# Crystals of three elements: minimum direct gap and volume per atom

For 14 crystals of three elements, I calculated the minimum direct gap and volume per atom with WC in SIESTA 5.4.2. The results are in the table below. The column for mean atomic mass requires no calculation, since it follows from the formula.

| crystal | structure | mean atomic mass (u) | minimum direct gap (eV) | volume per atom (Å³) |
|---|---|---|---|---|
| ZnSiO3 | R32 | 28 | 3.75 | 9.0 |
| AlGa2N3 | Cmc2_1 | 35 | 2.65 | 11.2 |
| GaInN2 | R-3m | 53 | 0.47 | 11.3 |
| AlIn2N3 | C2/m | 50 | 0.95 | 11.5 |
| KNbO3 | P4mm | 36 | 2.30 | 12.8 |
| Na2SiO3 | Cmc2_1 | 20 | 4.25 | 12.9 |
| Y3NbO7 | Cmmm | 43 | 2.66 | 13.3 |
| BaTiO3 | R-3 | 47 | 3.60 | 14.2 |
| TaNbO5 | I4mm | 51 | 1.17 | 18.9 |
| Ga5AsP4 | I-4m2 | 55 | 1.42 | 21.0 |
| Ga3AsP2 | P3m1 | 58 | 1.16 | 21.3 |
| Ga3As2P | P3m1 | 65 | 0.68 | 22.3 |
| GaIn2P3 | I-4m2 | 65 | 0.77 | 24.0 |
| Mg5Cd3Te8 | P222 | 92 | 1.77 | 33.6 |

At 4.25 eV, the minimum direct gap of Na2SiO3 is the largest in the table. That of GaInN2, at 0.47 eV, is the smallest. Crystals with a higher mean atomic mass tend, on the whole, to have a smaller minimum direct gap.

An exception can be seen in Mg5Cd3Te8, whose mean atomic mass (92 u) is higher than that of GaInN2 (53 u), while its minimum direct gap (1.77 eV) is larger than that of GaInN2 (0.47 eV). Of the crystals in the table, 6 contain oxygen. Their mean minimum direct gap is 2.96 eV, while that of the others is 1.23 eV.